# Computed lattice parameter b, formation energy and volume per atom of selected crystals of space group C2/m that contain nitrogen

This table holds calculated lattice parameter b, formation energy and volume per atom for 6 crystals of space group C2/m that contain nitrogen. The calculations used rev-vdW-DF2 as implemented in Quantum ESPRESSO 7.5. The mean atomic mass is not a calculated result. It follows from the formula.

```
crystal   b (Å)  formation energy (eV/atom)  volume per atom (Å³)  mean atomic mass (u)
AlPN2     2.904                       −0.61                  12.5                  21.5
AlBN2     2.759                       −0.92                  11.0                  16.5
AlB2N3    2.673                       −1.01                  10.4                  15.1
SnH4N2F2  3.288                       −1.03                   9.5                  21.0
AlB3N4    2.622                       −1.08                  10.0                  14.4
ScB3N4    2.579                       −1.12                   8.7                  16.7
```

A larger lattice parameter b mostly goes with a higher formation energy in this table. SnH4N2F2 runs against this: its lattice parameter b is larger than that of AlBN2 (3.288 Å against 2.759 Å), yet its formation energy is lower (−1.03 eV/atom against −0.92 eV/atom). ScB3N4 sits at the bottom in lattice parameter b with 2.579 Å. SnH4N2F2 sits at the top with 3.288 Å.